We calculated the band gap, mean nearest-neighbour distance and interlayer binding energy of 9 sheets that contain sulfur with r2SCAN+D3(BJ) in VASP. The table gives the values.

\begin{tabular}{lrrrr}
\hline
crystal & form & band gap (eV) & mean nearest-neighbour distance (Å) & binding energy of the two layers (J/m²) \\
\hline
SnS2 & turned 180°, S over a deeper S & 1.854 & 2.567 & 0.27 \\
In2SeS & parallel, S over Se & 1.765 & 2.583 & 0.15 \\
Bi2S3 & parallel, S over a deeper S & 1.135 & 2.773 & 0.29 \\
Bi2Te2S & parallel, Te over Te & 1.061 & 3.015 & 0.19 \\
HfSeS & turned 180°, Se over S & 1.048 & 2.579 & 0.21 \\
BiSbTe2S & parallel, Te over S & 0.507 & 2.924 & 0.18 \\
TaS2 & turned 180°, S over S & 0.000 & 2.466 & 0.30 \\
SnTeS & parallel, Te over S & 0.000 & 2.726 & 0.19 \\
MoTeS & parallel, Te over S & 0.000 & 2.519 & 0.30 \\
\hline
\end{tabular}

On the whole, the mean nearest-neighbour distance was smaller where the interlayer binding energy was higher, although the tendency was not strict. Comparing Bi2Te2S with In2SeS went against the tendency: the interlayer binding energy of Bi2Te2S was higher (0.19 J/m² against 0.15 J/m²), yet its mean nearest-neighbour distance was larger (3.015 Å against 2.583 Å). Of the crystals in the table, Bi2Te2S had the largest mean nearest-neighbour distance, at 3.015 Å, and TaS2 the smallest mean nearest-neighbour distance, at 2.466 Å.